For a first look at crystals that contain nitrogen, the table shows the volume per atom, density and formation energy of 8 of them, as calculated with PET-OMAD-S in UPET.

| crystal | structure | volume per atom (Å³) | density (g/cm³) | formation energy (eV/atom) |
|---|---|---|---|---|
| Zr2HfTi3N6 | C2/m | 10.581 | 7.7 | -1.905 |
| Nb2VN3 | P-6m2 | 9.955 | 7.8 | -1.320 |
| Ta4N5 | I4/m | 11.006 | 13.3 | -1.301 |
| ZrNb3Mo2N6 | P3m1 | 10.582 | 8.4 | -1.031 |
| Ba2HN | R-3m | 23.180 | 5.2 | -0.563 |
| AlGa2SbN4 | P3m1 | 12.541 | 5.7 | -0.418 |
| GaIn2As2N | Imm2 | 21.373 | 6.0 | -0.050 |
| AlB3Sb2N2 | Pmm2 | 13.822 | 5.0 | 0.207 |

There is a tendency here: a larger volume per atom usually goes along with a higher formation energy. The trend is not followed by Ba2HN and AlB3Sb2N2. The volume per atom of Ba2HN is larger (23.180 Å³, against 13.822 Å³ for AlB3Sb2N2), while the formation energy of Ba2HN, at -0.563 eV/atom, is lower than the 0.207 eV/atom of AlB3Sb2N2. A similar volume per atom does not mean a similar formation energy: Zr2HfTi3N6 and ZrNb3Mo2N6 have 10.581 Å³ and 10.582 Å³, but -1.905 eV/atom and -1.031 eV/atom.